This exercise uses calculated data for 16 crystals that contain nitrogen. The table gives density, bulk modulus and Young's modulus, obtained with SevenNet-l3i5+D3(BJ) in SevenNet. The calculations do not produce the mean atomic mass. That value is fixed by the composition of each crystal.

\begin{tabular}{lrrrrr}
\hline
crystal & structure & density (g/cm³) & mean atomic mass (u) & bulk modulus (GPa) & Young's modulus (GPa) \\
\hline
Y2GaInN4 & P-42m & 5.52 & 52 & 134 & 93.6 \\
Y2AlN3 & Immm & 5.43 & 41 & 169 & 231.2 \\
Y2ScAlN4 & P-42m & 4.23 & 38 & 132 & 105.1 \\
HfTiSi2N4O2 & P1 & 4.59 & 37 & 101 & 147.5 \\
Sc4InN5 & C2/m & 5.26 & 36 & 203 & 309.2 \\
Sc3AlInN5 & Cm & 5.24 & 35 & 209 & 297.4 \\
HfSi4GeN8 & Pm & 4.78 & 34 & 184 & 136.2 \\
YSc4N5 & C2/m & 4.73 & 34 & 193 & 329.6 \\
Be2InN2Cl & P-6m2 & 5.00 & 33 & 191 & 199.1 \\
HfSi5N8 & R-3m & 5.63 & 31 & 301 & 450.8 \\
Sc4AlN5 & R-3m & 4.33 & 28 & 212 & 318.5 \\
Sc2AlN3 & Immm & 4.25 & 26 & 206 & 342.2 \\
Sc5Al3N8 & R-3m & 4.31 & 26 & 216 & 300.9 \\
CaMg2N2 & P-3m1 & 2.99 & 23 & 114 & 185.6 \\
Mg4Si3GeN8 & P1 & 3.49 & 23 & 172 & 244.7 \\
AlNO4 & I-4 & 2.61 & 17 & 50 & 58.6 \\
\hline
\end{tabular}

Compare any two crystals in the table. In most cases, the one with the higher bulk modulus also has the higher Young's modulus. Y2GaInN4 and HfTiSi2N4O2 run against this tendency. Although Y2GaInN4 has the higher bulk modulus (134 GPa, compared with 101 GPa for HfTiSi2N4O2), its Young's modulus of 93.6 GPa is lower than the 147.5 GPa of HfTiSi2N4O2. Likewise, Sc3AlInN5 does not follow the tendency when set beside YSc4N5. Its bulk modulus of 209 GPa is higher than the 193 GPa of YSc4N5. Its Young's modulus of 297.4 GPa is nevertheless lower than the 329.6 GPa of YSc4N5. The highest Young's modulus in the table belongs to HfSi5N8, at 450.8 GPa. The lowest belongs to AlNO4, at 58.6 GPa.